For 8 crystals of space group R-3m, we collect here the maximum atomic spin moment, formation energy and degree of spin polarisation near the Fermi level as calculated with PBEsol using VASP 6.6.1.

```
crystal     max. spin moment of an atom (μB)  formation energy (eV/atom)  degree of spin polarisation (%)
ErTaS2O2                                 2.6                     −2.0306                             89.4
MgFeO2                                   3.5                     −1.8595                            100.0
Mn3CuO4                                  4.0                     −1.1117                             52.6
Zr2FePt3                                 2.3                     −0.7412                             41.7
MnAl2FePt4                               3.7                     −0.5803                             46.4
Ni3Pd4                                   0.9                      0.0592                             67.5
Co3Ru4                                   0.9                      0.1945                              2.8
In2FeCu4W                                2.8                      0.3553                             39.7
```

At one end of the range sits In2FeCu4W, with a formation energy of 0.3553 eV/atom. At the other end is ErTaS2O2, with −2.0306 eV/atom. In this set the degree of spin polarisation near the Fermi level and the formation energy pull in opposite directions: where the degree of spin polarisation near the Fermi level is higher, the formation energy is mostly lower. Not every crystal follows this pattern. Compare Ni3Pd4 and Zr2FePt3, whose degree of spin polarisation near the Fermi level values are 67.5 % and 41.7 %, respectively. Although the degree of spin polarisation near the Fermi level of Ni3Pd4 is higher, its formation energy (0.0592 eV/atom) is higher than that of Zr2FePt3 (−0.7412 eV/atom). Taken as a group, the 3 crystals that contain oxygen show a mean formation energy of −1.6673 eV/atom. For the remaining crystals the mean is −0.1425 eV/atom.